## Data on crystals of three elements: mean nearest-neighbour distance, effective electron mass and formation energy

Listed here are 7 crystals of three elements with their mean nearest-neighbour distance, effective electron mass and formation energy, all calculated with r2SCAN using VASP.

| crystal | structure | mean nearest-neighbour distance (Å) | electron mass (mₑ) | formation energy (eV/atom) |
|---|---|---|---|---|
| K2AgI3 | P-3m1 | 3.319 | 0.3 | -1.3101 |
| Li4MgP2 | R-3m | 2.468 | 0.2 | -0.6763 |
| AlAuSe2 | I-42d | 2.456 | 0.1 | -0.5683 |
| Li2GeSe3 | Imm2 | 2.396 | 0.4 | -0.9045 |
| NaAgO | P-42m | 2.086 | 0.5 | -0.7169 |
| CaHf2O5 | Cmcm | 2.046 | 0.8 | -3.7597 |
| TiZnN2 | I-42d | 1.955 | 0.7 | -1.0878 |

The formation energy ranges from -3.7597 eV/atom for CaHf2O5 to -0.5683 eV/atom for AlAuSe2. There is a general tendency for a larger effective electron mass to be accompanied by a lower formation energy. The tendency does not hold for NaAgO and K2AgI3. Here the crystal with the larger effective electron mass, NaAgO (0.5 mₑ against 0.3 mₑ), has the higher formation energy (-0.7169 eV/atom against -1.3101 eV/atom).